**Values of change in volume per atom and substitution energy in point defects in crystals that contain oxygen**

All values in the table were calculated with MACE-MPA-0+D3(BJ) using MACE. They cover the change in volume per atom and substitution energy of 11 point defects in crystals that contain oxygen.

```
crystal     crystal structure                      defect  change in volume (%)  substitution energy (eV)
K2ZrO3                   Pnma  Ca-doped, cell of 24 atoms                   2.5                    -0.781
GaIn3O6                    R3  Ti-doped, cell of 40 atoms                   0.4                    -3.148
ZnGeO3                    R-3  Si-doped, cell of 40 atoms                  -1.2                    -2.798
InCuO2                   R-3m  Cd-doped, cell of 28 atoms                   1.0                     1.455
Al3InO6                    R3  Ge-doped, cell of 40 atoms                   0.9                     4.460
MgZn2O3                    R3  In-doped, cell of 24 atoms                   3.1                     0.900
LiO                  P6_3/mmc   K-doped, cell of 32 atoms                   8.8                     3.626
Zr3GeO8                 I-42m   P-doped, cell of 24 atoms                   6.7                     7.299
PtO2                CdI2 type  Cl-doped, cell of 27 atoms                   4.3                     1.148
Ba3SrNb2O9              P-3m1  Ti-doped, cell of 30 atoms                  -1.7                     0.192
Ti4Bi2O11                C2/m  Se-doped, cell of 34 atoms                   4.9                     5.314
```

P-doped Zr3GeO8 has the highest substitution energy in the table (7.299 eV), and Ti-doped GaIn3O6 has the lowest substitution energy (-3.148 eV). Crystals with a larger change in volume per atom tend to have a higher substitution energy as well.

The trend does not hold for In-doped MgZn2O3 compared with Ge-doped Al3InO6. With a change in volume per atom of 3.1 % against 0.9 %, In-doped MgZn2O3 still has the lower substitution energy, 0.900 eV against 4.460 eV. Likewise, Ti-doped GaIn3O6 has a larger change in volume per atom than Ti-doped Ba3SrNb2O9 (0.4 % vs. -1.7 %) but the lower substitution energy of the two (-3.148 eV vs. 0.192 eV). The defects are neutral, and their energies are for atoms exchanged with the pure elements.